C-axis phonon-limited electron mobility at 300 K and heat capacity at 300 K across crystals of two elements

This entry collects c-axis phonon-limited electron mobility at 300 K and heat capacity at 300 K of 8 crystals of two elements. We calculated everything with PBEsol, using Quantum ESPRESSO 7.5. For the mobility, the bands were fitted to HSE06 in VASP, and the electron–phonon couplings come from a GGA in Quantum ESPRESSO. For the mean atomic mass, the formula is all we need, so it isn't a result of the calculations.

| crystal | structure | c-axis phonon-limited electron mobility at 300 K (cm²/(V s)) | isobaric heat capacity at 300 K (J/(K·mol of atoms)) | mean atomic mass (u) |
|---|---|---|---|---|
| CdTe | wurtzite | 1329.98 | 24.4 | 120.00 |
| PtS | P4_2/mmc | 637.12 | 21.6 | 113.57 |
| CdS | wurtzite | 369.56 | 23.2 | 72.23 |
| CdS | NiAs type | 449.52 | 24.7 | 72.23 |
| BaS3 | P-42_1m | 13.87 | 23.4 | 58.38 |
| MgSe | wurtzite | 255.27 | 23.0 | 51.64 |
| MgS | wurtzite | 158.47 | 22.0 | 28.18 |
| MgH2 | rutile | 185.91 | 12.1 | 8.77 |

C-axis phonon-limited electron mobility at 300 K and mean atomic mass tend to go up together here: where the c-axis phonon-limited electron mobility at 300 K is higher, the mean atomic mass is mostly higher as well. Not every pair follows it. For MgH2 the c-axis phonon-limited electron mobility at 300 K is 185.91 cm²/(V s) and for BaS3 it is 13.87 cm²/(V s), but the mean atomic mass of MgH2 (8.77 u) is lower than that of BaS3 (58.38 u).